Calculations with PBEsol in GPAW gave the density and density of states near the Fermi level of 7 crystals of space group P4/mmm, which are listed in the table.

| crystal | density (g/cm³) | DOS within 0.2 eV of the Fermi level (states/eV per atom) |
|---|---|---|
| Zn2GaNi3 | 8.94 | 0.49 |
| TaWGe2 | 12.37 | 0.76 |
| TiTaCo6 | 10.67 | 1.13 |
| GaP | 5.28 | 0.48 |
| GaTlSb2 | 8.49 | 0.49 |
| NaInO | 5.14 | 0.22 |
| AgSe3 | 6.73 | 0.43 |

Of all entries, TiTaCo6 gave the highest density of states near the Fermi level (1.13 states/eV per atom) and NaInO the lowest (0.22 states/eV per atom). A higher density of states near the Fermi level tended to go with a higher density. An exception appeared between TiTaCo6 and TaWGe2. The density of states near the Fermi level was 1.13 states/eV per atom for TiTaCo6 and 0.76 states/eV per atom for TaWGe2, but the density was 10.67 g/cm³ and 12.37 g/cm³, so the density of TiTaCo6 was lower.